The following table contains the ionisation energy, surface energy, mean nearest-neighbour distance and minimum direct gap of 11 films that contain tellurium. None of the values are measured. They were obtained from calculations with LDA in CP2K.

| crystal | crystal structure | film | ionisation energy (eV) | surface energy (J/m²) | mean nearest-neighbour distance (Å) | minimum direct gap (eV) |
|---|---|---|---|---|---|---|
| ZnTe(110) | zinc blende | 4.3 Å | 5.431 | 0.358 | 2.539 | 2.4 |
| Cd2HgTe2Se(11-20) | P3m1 | 6.7 Å | 5.333 | 0.333 | 2.679 | 1.3 |
| HgZnTe2(11-20) | R3m | 8.9 Å | 5.182 | 0.286 | 2.629 | 1.2 |
| CdSnTe2(11-20) | R-3m | 4.4 Å | 5.106 | 0.278 | 2.809 | 1.2 |
| BiSbTe2S(010) | Pm | 14.7 Å | 4.963 | 0.455 | 2.730 | 0.5 |
| Sc2GeTe4(100) | I-4m2 | 8.7 Å | 4.934 | 0.424 | 2.765 | 0.6 |
| Ge3TeSeS(010) | Cm | 9.9 Å | 4.908 | 0.473 | 2.490 | 0.8 |
| SnPbTeS(11-20) | R3m | 4.3 Å | 4.902 | 0.305 | 2.699 | 1.3 |
| Ge2SnTe2Se(11-20) | P3m1 | 8.4 Å | 4.821 | 0.364 | 2.699 | 0.7 |
| GeSnTeSe(11-20) | R3m | 6.3 Å | 4.755 | 0.508 | 2.615 | 0.6 |
| GeSnTeS(11-20) | R3m | 6.2 Å | 4.725 | 0.495 | 2.544 | 0.5 |

- The surface energy and the minimum direct gap tend to move in opposite directions: most crystals with a higher surface energy have a smaller minimum direct gap.
- Not every pair follows this rule. With 0.358 J/m² against 0.278 J/m², ZnTe(110) has a higher surface energy than CdSnTe2(11-20), but its minimum direct gap is larger: 2.4 eV compared with 1.2 eV.
- Cd2HgTe2Se(11-20) and HgZnTe2(11-20) also do not follow the tendency. Of the two, Cd2HgTe2Se(11-20) has the higher surface energy, 0.333 J/m² against 0.286 J/m². Its minimum direct gap, however, is larger, at 1.3 eV against 1.2 eV for HgZnTe2(11-20).
- Although ZnTe(110) and Ge2SnTe2Se(11-20) are almost equal in surface energy, at 0.358 J/m² and 0.364 J/m², their minimum direct gap differs markedly: 2.4 eV against 0.7 eV.
- If the table is divided into the 5 crystals that contain germanium and the others, the mean minimum direct gap of the two groups is 0.6 eV and 1.3 eV respectively.